# Results on lattice parameter b, mean nearest-neighbour distance and lattice parameter c for crystals of space group Cmmm

Listed below are the lattice parameter b, mean nearest-neighbour distance and lattice parameter c of 6 crystals of space group Cmmm. All values are calculated, with PBE+U as the method and GPAW as the program.

```
crystal,b (Å),mean nearest-neighbour distance (Å),c (Å)
CdCoF4,7.09,2.1008,3.3655
ZnCdF4,7.11,2.0927,3.3437
MgCdF4,7.07,2.0627,3.2811
MnPbO4,6.81,1.9869,3.2090
MnSnO4,6.62,1.9626,3.1111
Ti2GeO,7.38,2.1751,2.8478
```

Crystals with a larger lattice parameter b tend to have a larger mean nearest-neighbour distance as well, although the relation is not strict. This does not hold for ZnCdF4 and CdCoF4. The lattice parameter b is 7.11 Å for ZnCdF4 and 7.09 Å for CdCoF4, while the mean nearest-neighbour distance is 2.0927 Å and 2.1008 Å, so the mean nearest-neighbour distance of ZnCdF4 is smaller.